The mean nearest-neighbour distance, density and minimum direct gap in this table belong to 7 crystals of space group I4/mmm and result from calculations with MS1 in VASP. The formula alone fixes the mean atomic mass, so this column does not come from the calculations.

```json
[
  {"crystal": "Ca2ZrO4", "mean nearest-neighbour distance (Å)": 2.1057, "density (g/cm³)": 3.8, "minimum direct gap (eV)": 3.90, "mean atomic mass (u)": 33.63},
  {"crystal": "Ba3Ga2O6", "mean nearest-neighbour distance (Å)": 2.1631, "density (g/cm³)": 6.2, "minimum direct gap (eV)": 1.78, "mean atomic mass (u)": 58.86},
  {"crystal": "ZrPb2O4", "mean nearest-neighbour distance (Å)": 2.1671, "density (g/cm³)": 8.5, "minimum direct gap (eV)": 2.08, "mean atomic mass (u)": 81.37},
  {"crystal": "Ba2SnO4", "mean nearest-neighbour distance (Å)": 2.2398, "density (g/cm³)": 6.5, "minimum direct gap (eV)": 3.53, "mean atomic mass (u)": 65.34},
  {"crystal": "Ba2ZrO4", "mean nearest-neighbour distance (Å)": 2.2571, "density (g/cm³)": 6.0, "minimum direct gap (eV)": 3.71, "mean atomic mass (u)": 61.41},
  {"crystal": "Ba3In2O6", "mean nearest-neighbour distance (Å)": 2.2615, "density (g/cm³)": 6.3, "minimum direct gap (eV)": 1.79, "mean atomic mass (u)": 67.06},
  {"crystal": "Si", "mean nearest-neighbour distance (Å)": 2.3468, "density (g/cm³)": 2.2, "minimum direct gap (eV)": 0.98, "mean atomic mass (u)": 28.09}
]
```

The density ranges from 2.2 g/cm³ for Si up to 8.5 g/cm³ for ZrPb2O4. As the density rises, the mean atomic mass tends to rise too. Ba3Ga2O6 and Ba2ZrO4 go against the tendency. The density of Ba3Ga2O6 is higher (6.2 g/cm³, compared with 6.0 g/cm³), and still its mean atomic mass is lower: 58.86 u compared with 61.41 u. Ba2ZrO4 carries the heavier atoms, yet Ba3Ga2O6 is the denser crystal. This follows from the space each atom takes: 17.05 Å³ in Ba2ZrO4 against 15.65 Å³ in Ba3Ga2O6.